**Crystals that contain gold: minimum direct gaps**

This table holds minimum direct gaps of 9 crystals that contain gold. None of it is measured. I calculated everything with SCAN in VASP. The geometries come from an earlier PBEsol relaxation. I took the mean atomic mass from the formula, not from the calculations. I cannot tell from these calculations whether every crystal here can be made. Some of them exist only on paper.

```
crystal              mean atomic mass (u)  minimum direct gap (eV)
AlAuO3 (C2/c)                          54                     2.13
CsLaAu4O8 (I-4)                        85                     2.03
GaAuO3 (C2/c)                          63                     2.09
RbLaAu4O8 (I-4)                        81                     2.14
LiAuO (Cmme)                           73                     1.61
ScAuO3 (C2/c)                          58                     1.47
NaAuO (Cmme)                           79                     2.14
RbAu3PI (P3m1)                        139                     0.62
Rb2Ti2Au2PN3 (Fmm2)                    73                     0.97
```

There is no obvious link between the minimum direct gap and the mean atomic mass in these data. The 3 crystals that contain rubidium have a mean minimum direct gap of 1.24 eV. The others average 1.91 eV.